The table below lists the calculated elastic constant C44 and volume per atom of 11 crystals of two elements. All values were obtained with PBEsol in the unnamed code.

| crystal | structure | C44 (GPa) | volume per atom (Å³) |
|---|---|---|---|
| FeSn | CsCl type | 38.4 | 14.7 |
| SrGe4 | I4/mmm | 6.9 | 22.2 |
| RhSb3 | Im-3 | 48.9 | 24.7 |
| AlNi2 | I4/mmm | 134.2 | 11.2 |
| Ti2C | Fd-3m | 120.8 | 13.0 |
| LiAu8 | I4/mmm | 37.6 | 16.5 |
| MgTe | NiAs type | 20.8 | 25.8 |
| TaPd2 | I4/mmm | 93.0 | 15.5 |
| LiPt8 | I4/mmm | 125.1 | 14.6 |
| SrAl2 | cubic Laves | 41.7 | 22.9 |
| Ti3N | P6_322 | 76.0 | 13.5 |

Crystals with a higher elastic constant C44 tend to have a smaller volume per atom. An exception is RhSb3: its elastic constant C44 is higher than that of LiAu8 (48.9 GPa against 37.6 GPa), yet its volume per atom is larger (24.7 Å³ against 16.5 Å³).